This brief covers 13 crystals that contain silicon. The mean nearest-neighbour distance and density in the table come from my WC calculations in SIESTA.

| crystal | structure | mean nearest-neighbour distance (Å) | density (g/cm³) |
|---|---|---|---|
| PtSi | P2_13 | 2.4544 | 12.446 |
| WSi2 | P6_222 | 2.5686 | 9.907 |
| Ni4Pd3SiGe4 | I4mm | 2.4243 | 8.786 |
| Co3PdSi4 | R3 | 2.3388 | 7.162 |
| TaNbV2Si4 | Pmmm | 2.5133 | 7.122 |
| MoSi2 | P6_222 | 2.5613 | 6.287 |
| Co3Ru2Si10 | I4/mmm | 2.3244 | 5.385 |
| ScVSiGe | Pm | 2.5241 | 5.173 |
| CoNiSi4 | Pmmn | 2.3000 | 4.977 |
| CoNi3Si8 | Cmmm | 2.3102 | 4.917 |
| Si4Pb | R3m | 2.4165 | 4.481 |
| ZnSiAsP | I2_12_12_1 | 2.3275 | 4.062 |
| Ca3SiSe | P3m1 | 2.9558 | 2.718 |

I find no clear link between the mean nearest-neighbour distance and the density for these crystals.